### Computed values for crystals of four elements: net spin moment per atom, density and mean nearest-neighbour distance

These are my PBEsol results from VASP for 11 crystals of four elements, listing the net spin moment per atom, density and mean nearest-neighbour distance of each. These results don't settle whether each crystal can be made, and some of them are purely hypothetical.

```
crystal     structure  net moment per atom (μB)  density (g/cm³)  mean nearest-neighbour distance (Å)
CaMnFeBi2       I-4m2                     0.989            8.508                                2.799
FeNiSbBr         P3m1                     0.508            7.560                                2.562
La2FeBiO6         R-3                     0.486            7.434                                2.124
TiInCo2N       P4/mmm                     0.424            8.092                                2.117
Rb2VAsP          Immm                     0.407            3.992                                2.747
CsTiICl2       P4/mmm                     0.400            4.300                                2.807
Sr2FeSnO6      P4/mmm                     0.344            6.034                                2.074
CrOsSb3As          Pm                     0.333            9.363                                2.564
In4CoAg6Au         Cm                     0.091           10.674                                2.811
HfTi2NbO8        Cmmm                     0.065            6.112                                1.991
MnPdBiSb         P3m1                     0.000            9.747                                2.730
```

As far as I can tell, the net spin moment per atom doesn't follow the density here, in either direction.